# Results for films with (11-20) faces: density of states near the Fermi level and work function

Listed below are the density of states near the Fermi level and work function of 9 films with (11-20) faces, each of them calculated at the revPBE level with GPAW 26.7.0. Structural relaxation had been performed earlier with PBE, and the resulting crystal structures were used as they were.

| crystal | crystal structure | film | DOS within 0.2 eV of the Fermi level (states/eV per atom) | work function (eV) |
|---|---|---|---|---|
| MgSnBi2(11-20) | R3m | 7.3 Å | 0.66 | 4.26 |
| FeCuSeO(11-20) | P3m1 | 3.5 Å | 0.89 | 4.68 |
| Ir(11-20) | hcp | 8.3 Å | 1.18 | 4.87 |
| Si3GeSn2C4(11-20) | P3m1 | 5.2 Å | 0.27 | 4.47 |
| MnNiAs2(11-20) | – | 7 Å, Mn at the surface | 0.73 | 4.61 |
| NiAs(11-20) | – | 7 Å, Ni at the surface | 0.63 | 4.78 |
| TaAlSiC(11-20) | R3m | 7.6 Å | 0.21 | 3.98 |
| TaSiC2(11-20) | P3m1 | 9.7 Å | 0.31 | 3.84 |
| CoPtSeO(11-20) | R3m | 4.7 Å | 0.91 | 4.76 |

- Within this set, Ir(11-20) has the highest density of states near the Fermi level, at 1.18 states/eV per atom, whereas TaAlSiC(11-20) has the lowest density of states near the Fermi level, at 0.21 states/eV per atom.
- The work function and the density of states near the Fermi level broadly move together in this set, so that crystals with a larger work function mostly show a higher density of states near the Fermi level as well.
- NiAs(11-20) runs against this tendency: its work function of 4.78 eV is larger than that of FeCuSeO(11-20) (4.68 eV), yet its density of states near the Fermi level, 0.63 states/eV per atom, is lower than the 0.89 states/eV per atom found for FeCuSeO(11-20).